# Point defects in crystals that contain magnesium: change in volume per atom and distance to the site's neighbours

Calculated with MACE-MPA-0 in MACE, the change in volume per atom and distance to the site's neighbours of 17 point defects in crystals that contain magnesium are collected in the table below.

| crystal | crystal structure | defect | change in volume (%) | mean distance to neighbours (Å) |
|---|---|---|---|---|
| Mg5Zn2O7 | R-3m | 20% Al | 9.484 | 2.01 |
| MgSiN2 | I-42d | Sb-doped, cell of 40 atoms | 2.564 | 2.29 |
| MgCdS2 | R3m | As-doped, cell of 28 atoms | 1.860 | 2.59 |
| Mg2InCuS4 | I-42m | Cd-doped, cell of 32 atoms | 1.775 | 2.56 |
| MgZn5O6 | R3 | Mn-doped, cell of 24 atoms | 1.199 | 2.08 |
| Mg3P2 | Pn-3m | 12.5% Se | 1.007 | 2.75 |
| Mg7V | Fm-3m | 3.57% Na | 0.819 | 3.17 |
| Mg2ZnCdO4 | C2/m | 12.5% N | 0.571 | 2.18 |
| Li2MgMn3O8 | R-3m | Fe-doped, cell of 28 atoms | 0.269 | 1.99 |
| Mg4HgS5 | R3m | P-doped, cell of 30 atoms | 0.257 | 2.45 |
| Lu2MgS4 | spinel | Au-doped, cell of 28 atoms | 0.257 | 2.51 |
| MgO2 | Pa-3 | Li-doped, cell of 48 atoms | 0.072 | 2.18 |
| CaMg2Bi2 | P-3m1 | Sb-doped, cell of 30 atoms | −0.457 | 3.07 |
| CaMgAsI | Pmm2 | S-doped, cell of 32 atoms | −0.792 | 2.59 |
| Mg4ZrN4 | P-43m | Li-doped, cell of 36 atoms | −0.986 | 2.15 |
| MgSc2S4 | spinel | Ti-doped, cell of 28 atoms | −1.418 | 2.50 |
| MgZnCdS3 | P3m1 | Ga-doped, cell of 36 atoms | −1.909 | 2.32 |

In this table, the distance to the site's neighbours and the change in volume per atom show no clear relation. Consider Mg5Zn2O7 with 20% Al and Fe-doped Li2MgMn3O8: the distances to the site's neighbours are nearly equal, 2.01 Å and 1.99 Å, but the changes in volume per atom are 9.484 % and 0.269 %.